Notes on effective electron mass, mean nearest-neighbour distance and band gap of single layers

Below are the effective electron mass, mean nearest-neighbour distance and band gap for 11 single layers. All values are my own calculations, done with r2SCAN+rVV10 in VASP.

| crystal | electron mass (mₑ) | mean nearest-neighbour distance (Å) | band gap (eV) |
|---|---|---|---|
| PbBr2 | 0.333 | 3.0347 | 3.20 |
| Al3In3Te2Se4 | 0.288 | 2.5294 | 1.92 |
| WSeS | 0.325 | 2.4527 | 1.84 |
| Ga3In3Te2Se4 | 0.203 | 2.5418 | 1.83 |
| Mo2SeS3 | 0.464 | 2.4209 | 1.73 |
| SnSeS | 0.338 | 2.6246 | 1.30 |
| MoTe2 | 0.516 | 2.7228 | 1.17 |
| BiSbTeSe2 | 0.113 | 2.8991 | 1.13 |
| Ge5Sn3Se4S4 | 0.287 | 2.4974 | 1.03 |
| GaInSe3 | 0.160 | 2.4857 | 0.82 |
| Sb4Te3Se3 | 0.132 | 2.8656 | 0.41 |

There is no clear tendency linking mean nearest-neighbour distance and effective electron mass among these entries. Of all entries, PbBr2 comes out with the largest mean nearest-neighbour distance (3.0347 Å). The smallest mean nearest-neighbour distance is that of Mo2SeS3, at 2.4209 Å.